For 6 crystals of space group R-3m that contain nitrogen, the table gives the minimum direct gaps. These are calculated values, obtained with revTPSS in VASP. The crystal structures were relaxed beforehand with PBE. Only the mean atomic mass is not a calculated result. It is obtained from the chemical formula.

| crystal | mean atomic mass (u) | minimum direct gap (eV) |
|---|---|---|
| Sc3Al4GaN8 | 26.54 | 1.3 |
| GaAlN2 | 31.18 | 2.8 |
| ScInN2 | 46.95 | 2.3 |
| YInN2 | 57.94 | 1.7 |
| Sc3Al4InN8 | 29.35 | 1.4 |
| YSc3Al4N8 | 27.73 | 0.7 |

If you sort the crystals by minimum direct gap, the mean atomic mass mostly increases along with it, though a few crystals break the pattern. Compare GaAlN2 and YInN2. The minimum direct gap is larger for GaAlN2 (2.8 eV against 1.7 eV), but the mean atomic mass of GaAlN2 is lower (31.18 u against 57.94 u), contrary to the trend. The minimum direct gap is largest for GaAlN2, with 2.8 eV, and smallest for YSc3Al4N8, with 0.7 eV.